A look at films that contain nickel through their surface energy and net spin moment per atom

The table below lists the surface energy and net spin moment per atom of 13 films that contain nickel, all calculated with PBEsol in VASP.

```
crystal          crystal structure    film  surface energy (J/m²)  net moment per atom (μB)
NiCu(001)                   P4/nmm  14.1 Å                   1.84                       0.2
Al3CoNi(010)                  Imm2   7.3 Å                   1.98                       0.1
MnFeNi(110)                   I4mm   6.9 Å                   2.91                       1.4
Fe5CoNi2(010)                 Cmm2   9.6 Å                   2.64                       2.0
CoNiPt(110)                   I4mm   3.7 Å                   2.49                       1.1
Ni6Pt(11-20)                  R-3m   3.8 Å                   2.44                       0.7
MnFe2Ni9(0001)               P-3m1  18.2 Å                   2.41                       1.2
Fe2CoNi(110)                P4/mmm   8.1 Å                   2.23                       2.0
FeNi2Pt2(10-11)               R-3m   6.9 Å                   2.31                       0.9
NiPd(100)                     C2/m  12.8 Å                   1.86                       0.5
Ni4PdPt2(11-20)                R3m   6.6 Å                   2.21                       0.6
NiWO4(010)                    P2/c  11.2 Å                   1.21                       0.3
Ni4Pd(001)                    C2/m  10.6 Å                   2.77                       0.6
```

Of all the crystals in the table, MnFeNi(110) has the highest surface energy, at 2.91 J/m², and NiWO4(010) has the lowest, at 1.21 J/m². There is a general tendency in the table for a higher surface energy to go along with a larger net spin moment per atom. The tendency does not hold everywhere. Compared with Fe2CoNi(110), Ni4Pd(001) has a higher surface energy (2.77 J/m² against 2.23 J/m²) but a smaller net spin moment per atom (0.6 μB against 2.0 μB). The 5 crystals that contain iron have a mean surface energy of 2.50 J/m², while the rest average 2.10 J/m².